The minimum direct gaps reported here for 7 crystals of three elements are calculated values. I obtained them with PW91, as implemented in PySCF, and list them in the table. The structures used here had been relaxed with PBE in advance. I obtained the mean atomic mass from the chemical formula alone, not from the calculations.

| crystal | minimum direct gap (eV) | mean atomic mass (u) |
|---|---|---|
| Al2InSb3 (P3m1) | 0.51 | 89.0 |
| AlGa5N6 (P3m1) | 1.78 | 38.3 |
| MgAgF3 (cubic perovskite) | 2.66 | 37.8 |
| Ba4HfO6 (R-3c) | 3.06 | 74.9 |
| CsMgF3 (cubic perovskite) | 6.65 | 42.8 |
| RbMgF3 (cubic perovskite) | 7.10 | 33.4 |
| KMgF3 (cubic perovskite) | 7.31 | 24.1 |

Of the crystals in the table, KMgF3 has the largest minimum direct gap, 7.31 eV, and Al2InSb3 has the smallest, 0.51 eV. Crystals with a larger minimum direct gap tend to have a lower mean atomic mass, although the trend is not strict. An exception is Ba4HfO6: its minimum direct gap of 3.06 eV is larger than that of AlGa5N6 (1.78 eV), but its mean atomic mass is higher, 74.9 u compared with 38.3 u. The comparison of CsMgF3 with MgAgF3 runs against the tendency too: the minimum direct gap is larger for CsMgF3 (6.65 eV) than for MgAgF3 (2.66 eV), but the mean atomic mass of CsMgF3 (42.8 u) is higher than the 37.8 u I calculate for MgAgF3. The minimum direct gap decreases steadily along the series KMgF3 7.31 eV, RbMgF3 7.10 eV, CsMgF3 6.65 eV, in which a single element moves down its group.